Table of Young's modulus, elastic constant C11 and elastic constant C33 for crystals of three elements

This entry lists 15 crystals of three elements together with their Young's modulus, elastic constant C11 and elastic constant C33, which I obtained from PBEsol calculations in VASP.

| crystal | structure | Young's modulus (GPa) | C11 (GPa) | C33 (GPa) |
|---|---|---|---|---|
| HfNbN2 | P-6m2 | 447 | 565.7 | 616.3 |
| Nb3CN2 | I4/mmm | 441 | 559.2 | 706.4 |
| Si2GeC3 | P3m1 | 408 | 474.2 | 509.0 |
| HfSiO4 | I4_1/a | 310 | 467.8 | 369.1 |
| TiSi3C4 | R3m | 227 | 413.0 | 453.9 |
| Ru4Si3Ge | R3 | 272 | 380.6 | 399.6 |
| FeCo2Ni | P4/mmm | 229 | 372.8 | 297.9 |
| LuRu2Si2 | I4/mmm | 205 | 272.9 | 258.8 |
| ThTeO | P4/nmm | 157 | 189.4 | 118.9 |
| Y2Be3As4 | P-6m2 | 84 | 137.0 | 106.1 |
| MgSiP2 | I-42d | 84 | 123.9 | 78.5 |
| CdAg2S2 | P-3m1 | 33 | 91.7 | 107.6 |
| Al3InSb4 | R3m | 68 | 90.6 | 96.7 |
| Al3GaH12 | R-3m | 70 | 75.5 | 84.0 |
| Cd3Te2Se | I-4m2 | 39 | 69.7 | 55.3 |

Crystals with a higher Young's modulus mostly have a higher elastic constant C11 as well, though not without exceptions. An exception I find is Al3GaH12, whose Young's modulus (70 GPa) is higher than that of CdAg2S2 (33 GPa) while its elastic constant C11 (75.5 GPa) is lower than that of CdAg2S2 (91.7 GPa).